Films with (110) faces, calculated electron affinity and ionisation energy

For 10 films with (110) faces, the electron affinity and ionisation energy were calculated with HSE06 in VASP. The values are given below. Geometries: relaxed earlier with r2SCAN.

```json
[
  {"crystal": "HgSe(110)", "crystal structure": "zinc blende", "film": "17.4 Å", "electron affinity (eV)": 5.053, "ionisation energy (eV)": 5.752},
  {"crystal": "ScNiSb(110)", "crystal structure": "half-Heusler", "film": "12.8 Å", "electron affinity (eV)": 3.483, "ionisation energy (eV)": 3.950},
  {"crystal": "ScAsO4(110)", "crystal structure": "I4_1/amd", "film": "4.8 Å", "electron affinity (eV)": 3.840, "ionisation energy (eV)": 9.051},
  {"crystal": "YPtSb(110)", "crystal structure": "half-Heusler", "film": "4.6 Å", "electron affinity (eV)": 3.063, "ionisation energy (eV)": 3.589},
  {"crystal": "SrCaPCl(110)", "crystal structure": "P4/mmm", "film": "9.1 Å", "electron affinity (eV)": 2.149, "ionisation energy (eV)": 3.794},
  {"crystal": "ThPdSn(110)", "crystal structure": "half-Heusler", "film": "14.2 Å", "electron affinity (eV)": 3.275, "ionisation energy (eV)": 3.613},
  {"crystal": "CuBr(110)", "crystal structure": "zinc blende", "film": "4.0 Å", "electron affinity (eV)": 2.746, "ionisation energy (eV)": 5.729},
  {"crystal": "ZnSnSb2(110)", "crystal structure": "I-42d", "film": "6.7 Å", "electron affinity (eV)": 4.645, "ionisation energy (eV)": 4.921},
  {"crystal": "TiRhAs(110)", "crystal structure": "half-Heusler", "film": "10.3 Å", "electron affinity (eV)": 3.794, "ionisation energy (eV)": 4.340},
  {"crystal": "AuO(110)", "crystal structure": "P2_1/c", "film": "14.0 Å", "electron affinity (eV)": 6.328, "ionisation energy (eV)": 6.819}
]
```

The ionisation energy and the electron affinity tend to increase together. Against the tendency, the electron affinity of CuBr(110) is smaller than that of ScNiSb(110) (2.746 eV against 3.483 eV), although CuBr(110) has the higher ionisation energy (5.729 eV against 3.950 eV). A further exception is found for ScAsO4(110) and HgSe(110): ScAsO4(110) has the higher ionisation energy (9.051 eV against 5.752 eV), yet its electron affinity is smaller than that of HgSe(110) (3.840 eV against 5.053 eV). A clear difference in the electron affinity (5.053 eV against 2.746 eV) is found between HgSe(110) and CuBr(110), despite almost equal ionisation energies (5.752 eV against 5.729 eV).